# Formation energy, bulk modulus, transverse speed of sound and longitudinal speed of sound across crystals that contain carbon

Listed are 9 crystals that contain carbon with their formation energy, bulk modulus, transverse speed of sound and longitudinal speed of sound, as calculated with MACE-MPA-0 in MACE 0.3.16.

<table>
<tr><th>crystal</th><th>formation energy (eV/atom)</th><th>bulk modulus (GPa)</th><th>transverse speed of sound (km/s)</th><th>longitudinal speed of sound (km/s)</th></tr>
<tr><td>Si5Ge4C (R3m)</td><td>0.231</td><td>79</td><td>3.2</td><td>5.864</td></tr>
<tr><td>TaNbC2 (Pm)</td><td>−0.122</td><td>271</td><td>2.8</td><td>6.135</td></tr>
<tr><td>Ni8CN (Fm-3m)</td><td>0.099</td><td>211</td><td>3.2</td><td>6.298</td></tr>
<tr><td>Si6SnC (Pm)</td><td>0.178</td><td>75</td><td>3.6</td><td>6.360</td></tr>
<tr><td>LaNbC2 (P4/mmm)</td><td>0.182</td><td>174</td><td>3.6</td><td>6.434</td></tr>
<tr><td>HfTa2NbC4 (R3m)</td><td>−0.740</td><td>344</td><td>4.1</td><td>7.129</td></tr>
<tr><td>HfTiCN (P4mm)</td><td>−1.371</td><td>268</td><td>4.3</td><td>7.297</td></tr>
<tr><td>Hf2Ti2NbC5 (Imm2)</td><td>−0.851</td><td>264</td><td>4.6</td><td>7.665</td></tr>
<tr><td>Zr6CN5 (Cmmm)</td><td>−1.643</td><td>246</td><td>4.6</td><td>7.912</td></tr>
</table>

The longitudinal speed of sound is highest for Zr6CN5, at 7.912 km/s, and lowest for Si5Ge4C, at 5.864 km/s. Crystals with a higher longitudinal speed of sound mostly have a higher transverse speed of sound.

An exception: the longitudinal speed of sound of TaNbC2 is higher than that of Si5Ge4C (6.135 km/s against 5.864 km/s), whereas its transverse speed of sound is lower (2.8 km/s against 3.2 km/s). The mean longitudinal speed of sound is 7.364 km/s for the 3 crystals that contain hafnium and 6.500 km/s for the remainder.